Below are PBE results for 6 crystals of space group Pnma. The calculations were run in VASP 6.6.1 and give the formation energy, density and Debye temperature of each crystal.

| crystal | formation energy (eV/atom) | density (g/cm³) | elastic Debye temperature (K) |
|---|---|---|---|
| LiMgP | −0.7133 | 2.2 | 556 |
| Li3NO4 | −1.2590 | 2.3 | 665 |
| MgCuP | −0.4466 | 4.4 | 445 |
| MgAgP | −0.3060 | 5.1 | 238 |
| PtSi | −0.6682 | 12.1 | 318 |
| CoReP | −0.3456 | 12.8 | 419 |

In this table, the formation energy mostly falls as the Debye temperature rises. A few crystals may depart from this. MgCuP and PtSi run against this trend. MgCuP has the higher Debye temperature (445 K against 318 K). Yet its formation energy is higher, at −0.4466 eV/atom against −0.6682 eV/atom. The Debye temperature of Li3NO4 is the highest in this set, at 665 K. At the other end, MgAgP has a Debye temperature of 238 K.

Volumes from PBE tend to be slightly larger than measured volumes. As a result, the calculated densities are slightly too low.